We consider 11 phosphorus-doped crystals. For each of them, distance to the site's neighbours and change in volume per atom were calculated with PET-OMAD-S, using UPET.

```
crystal,crystal structure,defect,mean distance to neighbours (Å),change in volume (%)
Si3Ge2C,P3m1,"P-doped, +2.25% biaxial strain in the (0001) plane, cell of 24 atoms",2.240,0.797
HfNbAlC,P-3m1,"P-doped, cell of 32 atoms",2.334,2.562
MoN,WC type,"P-doped, cell of 36 atoms",2.313,2.669
Al3InC3,P-6m2,"P-doped, cell of 28 atoms",2.329,3.357
CdSnSb2,R3m,"P-doped, cell of 28 atoms",2.638,-2.066
Si3Ge2Sn2C3,P3m1,"P-doped, cell of 30 atoms",2.235,3.883
MgPbSeS,R3m,"P-doped, cell of 28 atoms",2.709,0.057
InAs,rock salt,"P-doped, cell of 32 atoms",2.761,-0.604
CdCu2SnS4,I-42m,"P-doped, cell of 32 atoms",2.343,0.001
Si,P6_3/mmc,"P-doped, −1.5% biaxial strain in the (0001) plane, cell of 36 atoms",2.320,-0.334
CsMo3Se3,P6_3/m,"P-doped, cell of 28 atoms",2.502,-0.005
```

The distance to the site's neighbours ranges from 2.235 Å for P-doped Si3Ge2Sn2C3 to 2.761 Å for P-doped InAs. So P-doped InAs has the largest value, and P-doped Si3Ge2Sn2C3 has the smallest. Compare any two crystals in the table. In most cases, the one with the larger distance to the site's neighbours has the smaller change in volume per atom. An example against the trend is P-doped Al3InC3 compared with P-doped Si3Ge2C. With 2.329 Å against 2.240 Å, P-doped Al3InC3 has the larger distance to the site's neighbours. Its change in volume per atom, however, is larger: 3.357 % against 0.797 %.